Calculated mean nearest-neighbour distance, density of states near the Fermi level and formation energy of crystals of space group Pm that contain tin

Below are 10 crystals of space group Pm that contain tin. Their mean nearest-neighbour distance, density of states near the Fermi level and formation energy were computed at the r2SCAN level with VASP. The mean atomic mass is not a calculated result. It follows directly from the chemical formula.

```json
[
  {"crystal": "Sn2Te2SeS", "mean nearest-neighbour distance (Å)": 2.755, "DOS within 0.2 eV of the Fermi level (states/eV per atom)": 0.2, "formation energy (eV/atom)": -0.2439, "mean atomic mass (u)": 100.6},
  {"crystal": "Cu2AgSn", "mean nearest-neighbour distance (Å)": 2.676, "DOS within 0.2 eV of the Fermi level (states/eV per atom)": 0.2, "formation energy (eV/atom)": 0.0797, "mean atomic mass (u)": 88.4},
  {"crystal": "Zn3Ag3Sn2", "mean nearest-neighbour distance (Å)": 2.736, "DOS within 0.2 eV of the Fermi level (states/eV per atom)": 0.3, "formation energy (eV/atom)": 0.0929, "mean atomic mass (u)": 94.6},
  {"crystal": "InCuAg4Sn2", "mean nearest-neighbour distance (Å)": 2.778, "DOS within 0.2 eV of the Fermi level (states/eV per atom)": 0.3, "formation energy (eV/atom)": 0.0797, "mean atomic mass (u)": 105.9},
  {"crystal": "NiCuAg4Sn2", "mean nearest-neighbour distance (Å)": 2.692, "DOS within 0.2 eV of the Fermi level (states/eV per atom)": 0.3, "formation energy (eV/atom)": 0.0807, "mean atomic mass (u)": 98.9},
  {"crystal": "In2Ag2Au3Sn3", "mean nearest-neighbour distance (Å)": 2.858, "DOS within 0.2 eV of the Fermi level (states/eV per atom)": 0.4, "formation energy (eV/atom)": -0.0088, "mean atomic mass (u)": 139.2},
  {"crystal": "Ni3Cu3Sn2", "mean nearest-neighbour distance (Å)": 2.586, "DOS within 0.2 eV of the Fermi level (states/eV per atom)": 0.5, "formation energy (eV/atom)": -0.0517, "mean atomic mass (u)": 75.5},
  {"crystal": "Ni3Au3Sn2", "mean nearest-neighbour distance (Å)": 2.637, "DOS within 0.2 eV of the Fermi level (states/eV per atom)": 0.5, "formation energy (eV/atom)": 0.0039, "mean atomic mass (u)": 125.6},
  {"crystal": "Ni3Ag3Sn2", "mean nearest-neighbour distance (Å)": 2.605, "DOS within 0.2 eV of the Fermi level (states/eV per atom)": 0.5, "formation energy (eV/atom)": 0.0704, "mean atomic mass (u)": 92.1},
  {"crystal": "Nb3Ru3Si2GeSn", "mean nearest-neighbour distance (Å)": 2.474, "DOS within 0.2 eV of the Fermi level (states/eV per atom)": 0.5, "formation energy (eV/atom)": -0.2951, "mean atomic mass (u)": 82.9}
]
```

There is a general trend between the mean atomic mass and the mean nearest-neighbour distance. It is not strict, but a higher mean atomic mass mostly means a larger mean nearest-neighbour distance. An exception to the trend: Ni3Au3Sn2 has a higher mean atomic mass than Zn3Ag3Sn2 (125.6 u against 94.6 u), but a smaller mean nearest-neighbour distance (2.637 Å against 2.736 Å). Take Ni3Cu3Sn2 2.586 Å, Ni3Ag3Sn2 2.605 Å, Ni3Au3Sn2 2.637 Å. From one member to the next, a single element is replaced by the one below it in its group. Each step increases the mean nearest-neighbour distance.

Calculations of this kind do not tell us whether all of these crystals can be made. Some of them exist only on paper.